# Calculated band gaps of crystals of space group P4/mbm that contain oxygen

The table below gives the band gaps of 8 crystals of space group P4/mbm that contain oxygen, calculated with mBJ in VASP. Before these calculations, the structures were relaxed with PBEsol. The column for mean atomic mass requires no calculation, since it follows from the formula.

```
crystal    mean atomic mass (u)  band gap (eV)
SrHfO3                    62.82            5.3
Sr2ZrHfO6                 54.09            5.0
NaTaO3                    50.39            3.8
NaNbO3                    32.78            2.6
Sr2GaSbO6                 46.27            2.2
ZrTiPb2O6                 64.95            2.0
AgNbO3                    49.75            1.0
AgSbO3                    55.53            0.0
```

Of the crystals in the table, SrHfO3 has the largest band gap, at 5.3 eV, and AgSbO3 has the smallest band gap, at 0.0 eV. As far as this table shows, the mean atomic mass gives no clear indication of the band gap. For NaTaO3 and AgNbO3, the mean atomic mass hardly differs (50.39 u against 49.75 u), while the band gap differs clearly (3.8 eV against 1.0 eV).